### Computed effective hole mass and volume per atom of crystals that contain carbon

For 10 crystals that contain carbon, effective hole mass and volume per atom were computed with LDA, using VASP, and are collected below.

| crystal | hole mass (mₑ) | volume per atom (Å³) |
|---|---|---|
| HgCN2 (R-3m) | 0.64 | 13.5 |
| Li2P2C (I4/mmm) | 0.26 | 22.7 |
| GeC7 (Cm) | 0.57 | 7.1 |
| SiC3 (Fmm2) | 0.50 | 8.2 |
| Al2CS (R3m) | 0.50 | 15.1 |
| TiSi2C3 (P3m1) | 0.82 | 11.0 |
| Si5GeC6 (P3m1) | 0.61 | 10.5 |
| Si7GeC8 (P3m1) | 0.64 | 10.4 |
| Si4SnC5 (R3m) | 0.60 | 11.2 |
| MgZn3C4N8 (R-3m) | 0.72 | 10.2 |

Across these crystals, volume per atom and effective hole mass do not follow each other in any evident way.